Computed Fermi velocity and volume per atom across crystals of space group R3m

For each of 10 crystals of space group R3m, the table gives the Fermi velocity and volume per atom as calculated with PBE in the unnamed plane-wave code.

| crystal | mean Fermi velocity (×10⁵ m/s) | volume per atom (Å³) |
|---|---|---|
| TaVSiC | 3.389 | 12.95 |
| In2CO | 3.658 | 17.13 |
| BaSiGe | 3.760 | 28.84 |
| HfAlWC | 3.934 | 15.02 |
| LaZnGaPt | 3.944 | 21.87 |
| ZrAgS2 | 4.555 | 19.64 |
| ZnSiBi2 | 4.931 | 31.94 |
| CdRuSbP | 6.302 | 23.51 |
| Si3C | 6.493 | 14.82 |
| LiSiGe | 7.488 | 19.21 |

- The largest volume per atom belongs to ZnSiBi2 and the smallest volume per atom to TaVSiC.
- Sorting by Fermi velocity does not bring the volume per atom into any clear order.
- Splitting the table, the 4 crystals that contain carbon give a mean volume per atom of 14.98 Å³, and the rest give 24.17 Å³.